### Mean nearest-neighbour distance and formation energy for a set of crystals of space group P4/mmm

This entry covers 13 crystals of space group P4/mmm. Their mean nearest-neighbour distance and formation energy were calculated with SevenNet-l3i5, using SevenNet 0.13.0.

| crystal | mean nearest-neighbour distance (Å) | formation energy (eV/atom) |
|---|---|---|
| Fe3Pt2 | 2.6065 | -0.225 |
| NiRuSi2 | 2.4858 | -0.483 |
| NbAlCo2 | 2.5160 | -0.339 |
| Ba2NbRuO6 | 2.1882 | -2.309 |
| TiNbC2 | 2.2073 | -0.741 |
| ScAlIn2O6 | 2.0435 | -1.787 |
| KScSn2O6 | 2.1745 | -1.813 |
| FeCo2Ni | 2.4034 | 0.005 |
| LiTi2BiO6 | 2.0888 | -2.347 |
| BaTaNO2 | 2.2407 | -2.313 |
| La2AlRuO6 | 2.0737 | -2.622 |
| Sr2RuPbO6 | 2.1850 | -1.636 |
| Mn2Ni5Pt | 2.5269 | -0.139 |

- The formation energy and the mean nearest-neighbour distance tend to rise together. Some crystals do not follow this.
- Compare ScAlIn2O6 with BaTaNO2. The formation energy of ScAlIn2O6 is higher, at -1.787 eV/atom versus -2.313 eV/atom. Its mean nearest-neighbour distance, at 2.0435 Å versus 2.2407 Å, is smaller all the same.
- Split the table into the 7 crystals that contain oxygen and the rest. The mean formation energy is -2.118 eV/atom for the first group and -0.320 eV/atom for the second.
- FeCo2Ni has the highest formation energy in the table, at 0.005 eV/atom. La2AlRuO6 has the lowest, at -2.622 eV/atom.